Using the unnamed code with PBE, gap between filled and empty levels and maximum atomic spin moment were computed for 14 point defects in crystals that contain lanthanum, and these values make up the table below.

```
crystal        crystal structure                                                                       defect  gap between filled and empty levels (eV)  max. spin moment of an atom (μB)
LaYTa2O8                      C2                                            Cu interstitial, cell of 25 atoms                                      0.05                             0.060
LaCuO2                      R-3m  Cu interstitial, −1.5% biaxial strain in the (0001) plane, cell of 29 atoms                                      0.08                             0.098
LaYAl2O6                    Imm2                                                   Cd-doped, cell of 40 atoms                                      0.00                             0.102
Cs3La3Si2I4                   Cc                                                   Ba-doped, cell of 24 atoms                                      0.04                             0.147
Ba2LaTaO6                    R-3                                                 Ba vacancy, cell of 29 atoms                                      0.00                             0.190
La4Ti3O12                    R-3                                                   Hf-doped, cell of 38 atoms                                      0.00                             0.235
LaYGeO5                       Pc                                                   As-doped, cell of 32 atoms                                      0.55                             0.252
NaSr2LaTi4O12              P-42m                                          Na-on-Ti antisite, cell of 40 atoms                                      0.00                             0.274
LaInCu2O4                   C2/m                                 25% N, +2% biaxial strain in the (001) plane                                      0.00                             0.320
Ba2LaSbO6                    R-3                                                    P-doped, cell of 40 atoms                                      0.36                             0.337
La2Lu2Y2O9                  P3m1                                                    N-doped, cell of 45 atoms                                      0.00                             0.469
La2O3                      P-3m1                                                    N-doped, cell of 30 atoms                                      0.00                             0.577
La4Ti5Te3O24                  P1                                   Ti vacancy (site 1 of 5), cell of 35 atoms                                      0.00                             0.622
LaGd3O6                       Pm                                    O vacancy (site 3 of 6), cell of 29 atoms                                      0.20                             6.769
```

Reading down the column, the O vacancy in LaGd3O6 has the largest maximum atomic spin moment, 6.769 μB, and the Cu interstitial in LaYTa2O8 the smallest, 0.060 μB. Comparing gap between filled and empty levels with maximum atomic spin moment row by row, no consistent pattern appears.